For 11 crystals of space group R3m, the formation energy and density of states near the Fermi level were calculated in CP2K at the LDA level and are listed below.

| crystal | formation energy (eV/atom) | DOS within 0.2 eV of the Fermi level (states/eV per atom) |
|---|---|---|
| TiCdNiTe4 | -0.24 | 0.74 |
| Hg2PBr | -0.19 | 0.13 |
| GaCuAsCl | -0.18 | 0.25 |
| SiGe5Sn2 | 0.07 | 0.03 |
| ZnCoAsBr | -0.14 | 0.35 |
| SiPbSb2 | 0.26 | 0.21 |
| MnZnTe2 | -0.13 | 0.18 |
| Tl2GePbTe2 | 0.03 | 0.12 |
| In2GeTe4 | -0.23 | 0.24 |
| SiSn | 0.14 | 0.10 |
| InSbSe3 | -0.38 | 0.42 |

At the top of the formation energy range sits SiPbSb2 with 0.26 eV/atom. At the bottom is InSbSe3 with -0.38 eV/atom. As a general tendency, a higher density of states near the Fermi level goes with a lower formation energy in this table. Against the tendency, SiPbSb2 shows a higher density of states near the Fermi level than Tl2GePbTe2 (0.21 states/eV per atom vs. 0.12 states/eV per atom), while its formation energy is higher (0.26 eV/atom vs. 0.03 eV/atom). Of the crystals in the table, 3 contain silicon. Their mean formation energy is 0.16 eV/atom, compared with -0.18 eV/atom for the remainder.